Each of the 9 crystals of space group Pmmm that contain carbon in the table was calculated with PBE in CP2K, and the columns give the volume per atom, density of states near the Fermi level and density that came out.

```
crystal      volume per atom (Å³)  DOS within 0.2 eV of the Fermi level (states/eV per atom)  density (g/cm³)
Lu2CoIrC2                   15.01                                                      0.538           11.527
Lu2CoPtC2                   15.30                                                      0.489           11.357
Lu2CoRuC2                   14.85                                                      0.547            9.954
Lu2CoRhC2                   14.98                                                      0.569            9.900
ZrTaC2                      12.86                                                      0.424            9.561
TaNb3C4                     11.19                                                      0.346            9.415
Sc2Cu3Ru3C2                 13.31                                                      0.411            7.585
Cd3TeC                      23.81                                                      0.256            6.652
Na6TeC                      33.29                                                      0.263            1.731
```

The density and the density of states near the Fermi level broadly move together here. Where the density is higher, the density of states near the Fermi level is mostly higher too. Compare Lu2CoIrC2 with Lu2CoRhC2. Although Lu2CoIrC2 has a higher density (11.527 g/cm³ versus 9.900 g/cm³), its density of states near the Fermi level is lower (0.538 states/eV per atom versus 0.569 states/eV per atom). The 4 crystals that contain lutetium have a mean density of 10.684 g/cm³, the others one of 6.989 g/cm³. The density spans the range from 1.731 g/cm³ for Na6TeC to 11.527 g/cm³ for Lu2CoIrC2.